### Ionisation energy, electron affinity and band gap of films that contain potassium from calculation

We calculated the ionisation energy, electron affinity and band gap of 16 films that contain potassium with PBEsol, using SIESTA, and collect the results in the table below.

```
crystal           crystal structure                     film  ionisation energy (eV)  electron affinity (eV)  band gap (eV)
KCl(110)                  CsCl type                   15.9 Å                     5.2                    0.49            4.7
K4NaCl5(001)                   I4/m                    9.2 Å                     6.0                    0.63            5.3
CsKPtC2(11-20)                    –  10 Å, Cs at the surface                     1.7                    0.71            1.0
RbKPtC2(11-20)                    –  10 Å, Rb at the surface                     1.8                    0.98            0.8
K2PtC2(11-20)                     –   10 Å, K at the surface                     2.1                    1.40            0.7
KInI2(010)                        –   12 Å, K at the surface                     3.3                    1.95            1.4
KMgSb(10-10)                 P6_3mc                    4.2 Å                     2.9                    1.95            1.0
KLaHf2O6(100)                 I-42m                   11.4 Å                     5.8                    2.01            3.8
KYS2(11-20)                    R-3m                    6.1 Å                     3.9                    2.28            1.6
K2Be2AsP(11-20)               P-6m2                    5.7 Å                     3.7                    2.34            1.4
K2Sn2AsP(10-10)                   –    7 Å, P at the surface                     2.9                    2.47            0.4
KSnAs(10-10)                      –   7 Å, As at the surface                     3.0                    2.56            0.4
K2Sn2SbAs(10-10)                  –   7 Å, Sb at the surface                     3.0                    2.77            0.3
KNaPtC2(11-20)                    –  10 Å, Na at the surface                     3.1                    2.78            0.3
KIO3(100)                    P2_1/m                    8.3 Å                     6.1                    2.91            3.2
KMgBi(100)                        –    7 Å, K at the surface                     3.3                    2.94            0.4
```

For the majority of entries, a crystal whose band gap is larger than that of another also has a higher ionisation energy. This trend is not without exceptions. CsKPtC2(11-20) has a larger band gap than KNaPtC2(11-20) (1.0 eV against 0.3 eV), yet its ionisation energy is lower (1.7 eV against 3.1 eV). A further exception concerns RbKPtC2(11-20) and K2Sn2SbAs(10-10): RbKPtC2(11-20) has the larger band gap (0.8 eV against 0.3 eV), yet its ionisation energy of 1.8 eV is lower than the 3.0 eV found for K2Sn2SbAs(10-10). Averaged over the 4 crystals that contain carbon, the ionisation energy is 2.2 eV, against 4.1 eV for the others.